The table lists the maximum zone-centre phonon frequency without LO shift and minimum optical phonon frequency of 7 crystals of space group Cmmm, calculated with PET-MAD-S 1.6 in UPET. The mean atomic mass is not a calculated result but follows directly from the chemical formula.

| crystal | max. phonon at Γ, no LO shift (cm⁻¹) | mean atomic mass (u) | min. optical phonon at Γ (cm⁻¹) |
|---|---|---|---|
| Sc2BiF9 | 596 | 39 | −147 |
| ZrTi2NbN4 | 590 | 42 | −162 |
| Al7Ir | 368 | 48 | 91 |
| ZrTiN | 574 | 51 | 42 |
| Nb2W2CN3 | 734 | 76 | −96 |
| TiW | 226 | 116 | 142 |
| WMo | 217 | 140 | 129 |

At the top of the maximum zone-centre phonon frequency without LO shift scale stands Nb2W2CN3 with 734 cm⁻¹, at the bottom WMo with 217 cm⁻¹. The minimum optical phonon frequency broadly decreases as the maximum zone-centre phonon frequency without LO shift increases across the table. Nb2W2CN3 is an exception: its maximum zone-centre phonon frequency without LO shift is higher than that of ZrTi2NbN4 (734 cm⁻¹ against 590 cm⁻¹), yet its minimum optical phonon frequency is higher (−96 cm⁻¹ against −162 cm⁻¹). The 3 crystals that contain nitrogen have a mean maximum zone-centre phonon frequency without LO shift of 633 cm⁻¹, the others one of 352 cm⁻¹.

Negative entries in the phonon table denote imaginary frequencies. Any such entry indicates that the structure is unstable in the given form.